## Crystals of space group Cmc2_1: net spin moment per atom and formation energy

The table lists the net spin moment per atom and formation energy of 10 crystals of space group Cmc2_1, which we calculate with PBE+U in VASP 6.6.1.

```
crystal     net moment per atom (μB)  formation energy (eV/atom)
Gd2TlP2                         2.95                      −0.811
V3MnNi2O9                       0.80                      −1.977
SrNb2Mn2O9                      0.57                      −2.694
BaTa2V2O9                       0.29                      −3.010
ScCrInO5                        0.25                      −2.549
Na6NiO4                         0.18                      −1.404
K8VO6                           0.07                      −1.690
KCo4BiO7                        0.01                      −1.457
ScVFe2O6                        0.00                      −2.402
Ca2Fe2PbO7                      0.00                      −2.140
```

In this table, the formation energy and the net spin moment per atom show no clear relation.